# Elastic constant C13, elastic constant C11, longitudinal speed of sound and Young's modulus of crystals of space group I-4

Unnamed-code calculations with PBEsol provided the elastic constant C13, elastic constant C11, longitudinal speed of sound and Young's modulus of the 14 crystals of space group I-4 in the table.

| crystal | C13 (GPa) | C11 (GPa) | longitudinal speed of sound (km/s) | Young's modulus (GPa) |
|---|---|---|---|---|
| CsSb4F13 | 15 | 28 | 2.5 | 21 |
| Ga2CdSe4 | 31 | 53 | 3.5 | 52 |
| GaAgSiSe4 | 32 | 55 | 3.4 | 46 |
| GaInAg2Te4 | 40 | 61 | 3.4 | 44 |
| MgCdPb2P4 | 45 | 73 | 4.0 | 61 |
| Li2InBS4 | 46 | 76 | 5.2 | 61 |
| SrCdSn2P4 | 47 | 79 | 3.7 | 27 |
| GaInAg2Se4 | 50 | 72 | 3.7 | 45 |
| Zn2SiGeAs4 | 53 | 111 | 5.0 | 106 |
| BeCdSi2As4 | 55 | 114 | 5.3 | 107 |
| Cd2SiSnP4 | 59 | 106 | 5.1 | 89 |
| GaInAg2S4 | 60 | 84 | 4.3 | 52 |
| HfZn4SiO8 | 109 | 145 | 5.3 | 85 |
| Si4SnC5 | 130 | 383 | 9.8 | 379 |

The table shows a tendency for the longitudinal speed of sound to rise with the elastic constant C11. Zn2SiGeAs4 departs from this tendency: its elastic constant C11 is higher than that of Li2InBS4 (111 GPa against 76 GPa), yet its longitudinal speed of sound is lower (5.0 km/s against 5.2 km/s). The mean longitudinal speed of sound is 6.2 km/s for the 3 crystals that contain tin and 4.1 km/s for the rest.